Crystals that contain gallium: formation energy and mean nearest-neighbour distance

The table lists formation energy and mean nearest-neighbour distance for 10 crystals that contain gallium, calculated with PBEsol in VASP. The column of mean atomic mass follows directly from each formula.

```
crystal     structure  formation energy (eV/atom)  mean atomic mass (u)  mean nearest-neighbour distance (Å)
Sc2Ga        P6_3/mmc                      -0.516                  53.2                                2.838
GaIn3AsP3        Pmm2                      -0.223                  72.8                                2.498
AlGa2BP4           Pm                      -0.300                  37.6                                2.168
Y2AlGaO6          R-3                      -3.112                  37.1                                1.963
Sc2Ga2InN5       Imm2                      -0.836                  41.4                                2.155
GaBiH6          Fm-3m                       0.337                  35.6                                1.784
Ga3InN4        I4/mmm                      -0.038                  47.5                                2.108
Al4Ga2AsP5         Cm                      -0.494                  39.8                                2.368
GaInN2           R-3m                       0.027                  53.1                                2.189
Zr6Ga2Co        P-62m                      -0.447                  82.9                                2.732
```

A higher mean atomic mass tends to go with a larger mean nearest-neighbour distance. Compare Ga3InN4 with AlGa2BP4. With 47.5 u, Ga3InN4 has the higher mean atomic mass (against 37.6 u), yet its mean nearest-neighbour distance of 2.108 Å is smaller than the 2.168 Å of AlGa2BP4. Mean atomic mass barely separates Sc2Ga from GaInN2 (53.2 u, 53.1 u). Mean nearest-neighbour distance does: 2.838 Å against 2.189 Å. Whether each of these crystals can be made is not shown by such calculations, and some are known only on paper.